The table lists the mean nearest-neighbour distance and electron affinity of 10 sheets that contain lead, calculated with r2SCAN+rVV10 in VASP.

```
crystal           form  mean nearest-neighbour distance (Å)  electron affinity (eV)
PbBi2Te4  single layer                                 3.13                   4.301
PbIF          2 layers                                 2.82                   4.259
PbSb2Te4  single layer                                 3.08                   4.239
PbBr2         2 layers                                 3.03                   4.127
PbPTe3        2 layers                                 2.58                   4.082
PbI2          3 layers                                 3.23                   3.736
Pb2TeSe   single layer                                 2.94                   3.319
PbSe          3 layers                                 2.81                   3.247
SnPbO2        2 layers                                 2.23                   2.839
PbO           2 layers                                 2.23                   2.240
```

The electron affinity and the mean nearest-neighbour distance tend to rise together. The tendency does not hold for PbIF and PbI2. Although PbIF has the larger electron affinity of the two (4.259 eV, 3.736 eV), its mean nearest-neighbour distance of 2.82 Å is smaller than the 3.23 Å of PbI2.